Quantum ESPRESSO was used to compute the formation energy and minimum direct gap of 11 crystals that contain nitrogen with PBE. The table collects the results. No calculation went into the mean atomic mass. The formula determines it.

```
crystal     structure  mean atomic mass (u)  formation energy (eV/atom)  minimum direct gap (eV)
Sc6AlGaN8        Pmm2                  29.9                       −1.55                     0.49
YSc3Ga2N6        Pmm2                  37.3                       −1.15                     0.90
YSc3In2N6        Pmm2                  44.8                       −1.09                     1.14
Y3Al3In2N8         Cm                  43.1                       −0.92                     1.48
YSc2Ga2N5        R-3m                  38.8                       −1.04                     1.63
HfSi5N8          R-3m                  30.8                       −0.85                     1.95
Ge3N4            P31c                  39.1                       −0.03                     2.02
YAl3N4           C2/m                  28.2                       −1.14                     2.21
HfSi2Ge3N8         Pm                  40.3                       −0.56                     2.30
KAuC2N2           R-3                  48.0                       −0.14                     2.94
ScAl3N4         P-43m                  22.7                       −1.37                     3.69
```

As a rule, the mean atomic mass goes up with the formation energy. It is a tendency, not a law. HfSi5N8 and YSc3In2N6 go against the trend. The formation energy is −0.85 eV/atom for HfSi5N8 and −1.09 eV/atom for YSc3In2N6. But the mean atomic mass is 30.8 u for HfSi5N8 and 44.8 u for YSc3In2N6, so it is lower for HfSi5N8. At the top for formation energy stands Ge3N4, with −0.03 eV/atom. At the bottom stands Sc6AlGaN8, with −1.55 eV/atom.